The minimum direct gaps shown here were obtained from G0W0@PBEsol calculations in VASP 6.6.1 for 14 crystals of three elements. All crystals had first been relaxed with PBE, and these structures were then used for the calculations. No calculation was needed for the mean atomic mass, as it was obtained from the formula of each crystal.

```
crystal,structure,mean atomic mass (u),minimum direct gap (eV)
AlB2N3,Imm2,15.10,4.83
YAl3O6,R3,26.58,7.10
CaTiO3,P4mm,27.19,4.96
YAl3N4,P3m1,28.23,3.69
MgZnO2,R3m,30.42,3.25
Y2Si2O7,C2/m,31.45,6.90
AlGa2N3,P-3m1,34.74,3.52
HfSi2O6,C2,36.74,7.67
Na3Li3Sb2,P3m1,41.66,1.52
Al4As3P,Amm2,45.46,1.99
AlInP2,P-4m2,50.94,2.27
Na3SbSe4,I-43m,63.33,2.07
Al2InSb3,Imm2,89.01,1.18
Cs2PtBr6,Fm-3m,104.48,3.49
```

Of all the crystals in the table, HfSi2O6 had the largest minimum direct gap (7.67 eV), and Al2InSb3 had the smallest minimum direct gap (1.18 eV). When the crystals were compared, those with a higher mean atomic mass mostly had a smaller minimum direct gap. Cs2PtBr6 and Na3Li3Sb2 went against this. With 104.48 u, Cs2PtBr6 had a higher mean atomic mass than Na3Li3Sb2, which had 41.66 u. Even so, the minimum direct gap of Cs2PtBr6, 3.49 eV, was larger than that of Na3Li3Sb2, 1.52 eV. For the 5 crystals that contain oxygen, the mean minimum direct gap came to 5.98 eV, compared with 2.73 eV for all the others.